**Calculated minimum direct gaps for crystals of space group P4/mmm**

Calculations with vdW-DF-cx in VASP gave the minimum direct gaps of 8 crystals of space group P4/mmm, which are collected in the table. The structures used were those relaxed previously with PBEsol, a separate method. Unlike the other columns, the mean atomic mass was not calculated but derived from the formula.

| crystal | minimum direct gap (eV) | mean atomic mass (u) |
|---|---|---|
| HfTiPb2O6 | 2.3 | 73.68 |
| Ba2HfTiO6 | 2.4 | 59.70 |
| CaZr2PbO6 | 2.9 | 52.57 |
| Sr2HfTiO6 | 2.5 | 49.76 |
| Sr2TaAlO6 | 1.7 | 47.92 |
| ScInN2 | 0.9 | 46.95 |
| CaTi2PbO6 | 2.1 | 43.90 |
| YAl7N8 | 0.4 | 24.36 |

Of all entries, CaZr2PbO6 has the largest minimum direct gap (2.9 eV) and YAl7N8 the smallest (0.4 eV). The data show that a larger minimum direct gap is usually found alongside a higher mean atomic mass.

An exception is found in HfTiPb2O6 and CaZr2PbO6: the mean atomic mass of HfTiPb2O6 is higher (73.68 u against 52.57 u), but its minimum direct gap of 2.3 eV is smaller than the 2.9 eV of CaZr2PbO6. A mean minimum direct gap of 2.4 eV is found for the 3 crystals that contain lead, and one of 1.6 eV for the others.